Summary of formation energy, effective electron mass and band gap for crystals of space group Cm

The following table gives the formation energy, effective electron mass and band gap of 6 crystals of space group Cm, as calculated in VASP 6.6.1 with PBEsol. The mean atomic mass in the table is not a result of the calculations. It follows directly from the formula.

| crystal | formation energy (eV/atom) | electron mass (mₑ) | mean atomic mass (u) | band gap (eV) |
|---|---|---|---|---|
| Al3InSe6 | -0.69 | 0.14 | 67.0 | 0.90 |
| HfSi3Ge2N8 | -0.77 | 0.38 | 37.1 | 1.51 |
| Sc3AlGa3N7 | -1.11 | 0.42 | 33.5 | 1.06 |
| Y2GaN3 | -1.19 | 0.27 | 48.3 | 1.66 |
| Mg3CdS4 | -1.22 | 0.23 | 39.2 | 2.57 |
| KYHg2Cl8 | -1.35 | 0.86 | 67.7 | 1.95 |

Of the crystals in the table, Mg3CdS4 has the largest band gap, at 2.57 eV, and Al3InSe6 has the smallest, at 0.90 eV. The band gap and the formation energy mostly move in opposite directions. A crystal with a larger band gap usually has a lower formation energy. One exception: HfSi3Ge2N8 has a larger band gap than Sc3AlGa3N7 (1.51 eV against 1.06 eV), while the formation energy of HfSi3Ge2N8 is higher (-0.77 eV/atom against -1.11 eV/atom).